Exercise: comparing work function, density of states near the Fermi level and mean nearest-neighbour distance across films with (100) faces that contain silicon

Here are 9 films with (100) faces that contain silicon together with their work function, density of states near the Fermi level and mean nearest-neighbour distance. These values are calculated, not measured: the method is r2SCAN, and the program is the unnamed code.

\begin{tabular}{lrrrrr}
\hline
crystal & crystal structure & film & work function (eV) & DOS within 0.2 eV of the Fermi level (states/eV per atom) & mean nearest-neighbour distance (Å) \\
\hline
TiVCo2Si2(100) & Pmn2\_1 & 5.4 Å & 4.75 & 0.942 & 2.300 \\
Zr2WSi2(100) & P4/mbm & 10.0 Å & 3.91 & 0.761 & 2.578 \\
HfCo2Si2(100) & I4/mmm & 3.7 Å & 4.73 & 0.737 & 2.301 \\
BaSi(100) & Cmcm & 9.9 Å & 2.75 & 0.627 & 2.886 \\
ThPd2Si2(100) & I4/mmm & 10.4 Å & 4.13 & 0.619 & 2.556 \\
CaCo2Si2(100) & I4/mmm & 7.7 Å & 4.10 & 0.584 & 2.369 \\
Zr2TiTaSi4(100) & – & 8 Å, Ta at the surface & 3.86 & 0.550 & 2.503 \\
ZrHf2NbSi4(100) & – & 11 Å, Nb at the surface & 4.02 & 0.457 & 2.606 \\
BaPt4Si4(100) & I4/m & 16.9 Å & 4.18 & 0.291 & 2.478 \\
\hline
\end{tabular}

Now compare mean nearest-neighbour distance with work function. On the whole, the crystals with a larger mean nearest-neighbour distance are the ones whose work function is smaller. Compare ZrHf2NbSi4(100) and Zr2TiTaSi4(100). ZrHf2NbSi4(100) has the larger mean nearest-neighbour distance, 2.606 Å against 2.503 Å. But its work function, 4.02 eV, is larger than the 3.86 eV of Zr2TiTaSi4(100). If we pick out the 3 crystals that contain cobalt, their mean work function is 4.53 eV, compared with 3.81 eV for the remaining ones.